The table below lists the estimated Vickers hardness, mean nearest-neighbour distance and formation energy of 16 crystals of space group Pmm2, calculated with PET-OMat-S in UPET 0.3.1.

```
crystal,estimated Vickers hardness (GPa),mean nearest-neighbour distance (Å),formation energy (eV/atom)
Al5GaAs3P3,6.4,2.4172,-0.518
Al6Sb3AsP2,5.2,2.5006,-0.316
Ga6As4PN,6.5,2.2865,-0.273
AlIn5As4P2,4.4,2.5622,-0.270
Ga3InSbP3,5.2,2.4577,-0.258
AlGaIn2SbAs3,4.3,2.5789,-0.250
AlGaSbAs,5.0,2.5587,-0.246
In3AsP2,4.4,2.5988,-0.227
In4SbAs3,3.5,2.7050,-0.194
In4SbAs2P,3.7,2.6577,-0.187
Al4In4Sb5As3,3.8,2.6586,-0.182
In8Sb3As5,3.2,2.7244,-0.173
Ga6Sb5P,4.5,2.5893,-0.162
In3SbP2,3.9,2.6381,-0.154
AlGaInSb3,3.5,2.7335,-0.121
In4B4Sb5As3,2.8,2.3911,0.323
```

The estimated Vickers hardness ranges from 2.8 GPa for In4B4Sb5As3 to 6.5 GPa for Ga6As4PN. As a rule, a higher estimated Vickers hardness goes with a lower formation energy in this table, with some exceptions. Compare Ga6Sb5P and In4SbAs3: the estimated Vickers hardness is higher for Ga6Sb5P (4.5 GPa, against 3.5 GPa), but the formation energy is higher (-0.162 eV/atom, against -0.194 eV/atom).